# Table of bulk modulus, maximum zone-centre phonon frequency without LO shift and volume per atom for crystals that contain indium

The values in the table are computed ones: the bulk modulus, maximum zone-centre phonon frequency without LO shift and volume per atom of 8 crystals that contain indium, from RPBE runs in SIESTA. The mean atomic mass is not a calculated property here. It is taken straight from the composition given by the formula.

| crystal | structure | bulk modulus (GPa) | max. phonon at Γ, no LO shift (cm⁻¹) | volume per atom (Å³) | mean atomic mass (u) |
|---|---|---|---|---|---|
| GaInBiAs | Pmm2 | 37.2 | 197 | 33.2 | 117.11 |
| In2AsP | P3m1 | 48.7 | 303 | 29.1 | 83.88 |
| In3AsP2 | Imm2 | 49.1 | 302 | 28.7 | 80.22 |
| In7Au4Bi | Amm2 | 49.3 | 132 | 26.6 | 150.05 |
| AlGaInP3 | P3m1 | 66.9 | 422 | 23.4 | 50.74 |
| Li3GaIn | R3m | 30.9 | 360 | 18.1 | 41.07 |
| GaInCu2O4 | P-3m1 | 111.2 | 657 | 13.4 | 46.95 |
| ScInO3 | R32 | 147.2 | 574 | 13.0 | 41.55 |

The maximum zone-centre phonon frequency without LO shift spans the range from 132 cm⁻¹ for In7Au4Bi to 657 cm⁻¹ for GaInCu2O4. The mean atomic mass and the maximum zone-centre phonon frequency without LO shift broadly run against each other here. Where the mean atomic mass is higher, the maximum zone-centre phonon frequency without LO shift is mostly lower. An example that breaks the trend is GaInCu2O4, which has a higher mean atomic mass than Li3GaIn (46.95 u and 41.07 u) but a maximum zone-centre phonon frequency without LO shift that is higher (657 cm⁻¹ and 360 cm⁻¹). The 3 crystals that contain arsenic have a mean maximum zone-centre phonon frequency without LO shift of 267 cm⁻¹, the others one of 429 cm⁻¹.

Bear in mind that these calculations say nothing about whether every crystal here can be made, and some are known only on paper.